# Computed Poisson's ratio, Debye temperature and mean nearest-neighbour distance for crystals that contain lutetium

Calculations with SevenNet-l3i5, run in SevenNet, provide the Poisson's ratio, Debye temperature and mean nearest-neighbour distance of the 13 crystals that contain lutetium below.

```
crystal,Poisson's ratio,elastic Debye temperature (K),mean nearest-neighbour distance (Å)
LuScAl2O6 (P2_1/c),0.3025,516.5,1.8525
LuYV2O8 (I-4),0.3343,455.6,1.8547
LuAl3O6 (R3),0.2749,637.7,1.9123
LuGa2InO6 (Cm),0.2902,405.0,1.9608
LuTaO4 (Cmmm),0.3086,427.0,2.0287
La2LuScO6 (P-6m2),0.3094,399.7,2.1838
LuYF6 (P2/m),0.2932,385.7,2.2252
LuYO3 (P2/m),0.3741,321.3,2.2347
Lu4MgHgS8 (F-43m),0.3375,234.4,2.5831
Rb2LuYMg8Sb8 (C2/m),0.2986,211.9,2.9486
CsLuSeS (P2/m),0.2542,210.7,2.9566
LuYCu2 (Heusler),0.3457,217.2,2.9729
LuYZrTa (Pmm2),0.3745,182.4,3.1019
```

LuAl3O6 shows the highest Debye temperature in the table, at 637.7 K, while LuYZrTa shows the lowest Debye temperature, at 182.4 K. Crystals with a higher Debye temperature tend to have a smaller mean nearest-neighbour distance, though not in every case. Compared with LuScAl2O6, LuAl3O6 has a higher Debye temperature (637.7 K against 516.5 K) and still a mean nearest-neighbour distance that is larger (1.9123 Å against 1.8525 Å). A mean Debye temperature of 451.8 K holds for the 7 crystals that contain oxygen, against 240.4 K for the rest.